The values below are volume per atom, static permittivity, refractive index and band gap of 9 crystals that contain calcium, computed with LDA as implemented in the unnamed plane-wave code.

```
crystal          structure  volume per atom (Å³)  static relative permittivity  long-wavelength refractive index  band gap (eV)
CaBiAsO6              P312                 12.62                          11.7                             2.088          1.755
CaO              rock salt                 13.04                          14.9                             1.970          3.450
CaZnO2                P3m1                 13.82                           9.6                             2.046          1.658
CaSiF6               Fm-3m                 14.55                           4.3                             1.373          7.438
CaTiF6               Fm-3m                 16.64                           6.2                             1.482          4.975
CsCaH3    cubic perovskite                 17.85                           9.8                             1.959          2.668
CaSnF6               Fm-3m                 17.89                           4.7                             1.399          5.753
CaHfF6               Fm-3m                 18.34                           5.5                             1.413          7.367
CaZrF6               Fm-3m                 18.49                           5.7                             1.421          7.104
```

Crystals with a larger band gap mostly have a lower refractive index, though not without exception. The tendency does not hold for CaBiAsO6 and CaZnO2. With 1.755 eV against 1.658 eV, CaBiAsO6 leads in band gap, while its refractive index of 2.088 is higher than the 2.046 of CaZnO2. The mean band gap is 6.527 eV among the 5 crystals that contain fluorine and 2.383 eV among the others.